Table of elastic constant C12, Young's modulus and elastic constant C33: crystals that contain gallium

The table below lists the elastic constant C12, Young's modulus and elastic constant C33 of 14 crystals that contain gallium. I calculated all values with PET-OMat-S in UPET.

```
crystal      structure  C12 (GPa)  Young's modulus (GPa)  C33 (GPa)
ScAl2GaN4       P4/mmm         35                  377.6     369.48
Al4GaIn7N12       P3m1         89                  180.4     298.23
ScGa3C3       P6_3/mmc         93                  265.4     227.02
Sc2GaFe3      P6_3/mmc         54                  142.3     173.18
Al3Ga2AsP4         R3m         46                  116.0     156.09
Al6GaSb2As5        R3m         34                   87.7     124.02
GaIn4P5            R3m         39                   83.7     123.84
Lu3Mn3Ga2Si        P-6         45                  114.8     116.99
Ga3In4As7          R3m         32                   71.2     104.50
Li4GaNi5          P4/m         43                   95.0      93.96
GaSb          wurtzite         29                   67.9      92.97
BaTiGa4         P6/mmm         35                   67.2      71.49
Ga2FeS4          P-42m         44                   66.8      64.71
Na2AlGaS4          I-4         27                   35.5      31.91
```

In most cases, the crystal with the higher elastic constant C33 also has the higher Young's modulus. I note an exception in Al6GaSb2As5 and Lu3Mn3Ga2Si: Al6GaSb2As5 has the higher elastic constant C33 (124.02 GPa, against 116.99 GPa for Lu3Mn3Ga2Si), while its Young's modulus of 87.7 GPa is lower than the 114.8 GPa of Lu3Mn3Ga2Si. The Young's modulus ranges from 35.5 GPa for Na2AlGaS4 up to 377.6 GPa for ScAl2GaN4. Of the crystals in the table, 3 contain scandium. Their mean Young's modulus is 261.8 GPa, against 89.7 GPa for the remaining ones. A calculation of this type does not tell me whether a crystal can be made, and some of those listed exist only on paper.